For 8 crystals of space group Immm, the density and mean nearest-neighbour distance were computed at the WC level with SIESTA. The results are collected in the table.

```
crystal,density (g/cm³),mean nearest-neighbour distance (Å)
Ti3GeO8,4.6,1.9318
Ge2SnS3,4.7,2.7083
ZrTiGe2O8,5.3,1.9442
Ge2SnSe3,5.8,2.8330
Ge2SnTe3,6.3,3.0009
VNi2,8.5,2.4879
WB4,8.8,1.8816
HfMoGe2,10.3,2.6313
```

The mean nearest-neighbour distance ranges from 1.8816 Å for WB4 to 3.0009 Å for Ge2SnTe3. The mean nearest-neighbour distance and the density do not appear to be related in any clear way here. In the series Ge2SnS3 2.7083 Å, Ge2SnSe3 2.8330 Å, Ge2SnTe3 3.0009 Å, a single element is replaced by the next one down its group, and the mean nearest-neighbour distance rises at each step.